For 6 point defects in crystals that contain oxygen, the maximum atomic spin moment, distance to the site's neighbours and density of states near the Fermi level given below were calculated with PBE using the unnamed code.

```
crystal  crystal structure                      defect  max. spin moment of an atom (μB)  mean distance to neighbours (Å)  DOS within 0.4 eV of the Fermi level (states/eV per atom)
V2AlO4            I4_1/amd  Fe-doped, cell of 28 atoms                              3.25                             2.12                                                      0.397
LiCo2O4               P2/m                      25% Fe                              1.76                             1.88                                                      0.548
VMnB2O6                R-3  In-doped, cell of 40 atoms                              3.76                             2.17                                                      0.316
VO2               P4_2/mnm  Hf-doped, cell of 24 atoms                              0.92                             2.07                                                      0.458
Fe2TeO6           P4_2/mnm  Se-doped, cell of 36 atoms                              3.52                             1.95                                                      0.479
GeFe2O4             spinel  Cu-doped, cell of 28 atoms                              3.52                             2.00                                                      0.543
```

Crystals with a larger distance to the site's neighbours generally have a lower density of states near the Fermi level. Although the distance to the site's neighbours of Cu-doped GeFe2O4 is larger than that of Se-doped Fe2TeO6 (2.00 Å against 1.95 Å), its density of states near the Fermi level is higher (0.543 states/eV per atom against 0.479 states/eV per atom).

Crystals that contain vanadium, 3 in number, average a distance to the site's neighbours of 2.12 Å, the others 1.94 Å. Among these crystals the distance to the site's neighbours is largest for In-doped VMnB2O6 (2.17 Å) and smallest for LiCo2O4 with 25% Fe (1.88 Å).